Table of gap between filled and empty levels and maximum atomic spin moment for point defects in crystals that contain oxygen

The table lists the gap between filled and empty levels and maximum atomic spin moment of 10 point defects in crystals that contain oxygen, as calculated with r2SCAN in the unnamed plane-wave code.

| crystal | crystal structure | defect | gap between filled and empty levels (eV) | max. spin moment of an atom (μB) |
|---|---|---|---|---|
| CrIn2TeO8 | Cmmm | Br-doped, cell of 24 atoms | 0.06 | 2.30 |
| VSeO4 | P2_1/c | Se vacancy, cell of 47 atoms | 0.17 | 0.70 |
| Tl2O | – | 6.25% N, sheet | 0.73 | 0.64 |
| TiO2 | C2/m | 6.25% N | 1.19 | 0.59 |
| LiNbO3 | R3c | Nb-on-Li antisite, cell of 40 atoms | 0.45 | 0.53 |
| MgRh2O4 | spinel | Cu-doped, cell of 56 atoms | 0.00 | 0.29 |
| Li2TaNbO6 | R3 | Li vacancy (site 1 of 2), cell of 39 atoms | 0.00 | 0.14 |
| MgO2 | Pa-3 | 3.12% B | 0.00 | 0.14 |
| Ba2TaAlO6 | Fm-3m | Zn-doped, cell of 40 atoms | 0.00 | 0.12 |
| ZnGeO3 | Pnma | Ga-doped, cell of 40 atoms | 0.00 | 0.06 |

The largest maximum atomic spin moment in the table is found for Br-doped CrIn2TeO8 (2.30 μB), the smallest for Ga-doped ZnGeO3 (0.06 μB). Crystals with a larger gap between filled and empty levels tend to have a larger maximum atomic spin moment as well. An exception is formed by TiO2 with 6.25% N and Br-doped CrIn2TeO8: TiO2 with 6.25% N has the larger gap between filled and empty levels (1.19 eV against 0.06 eV), yet its maximum atomic spin moment is smaller (0.59 μB against 2.30 μB).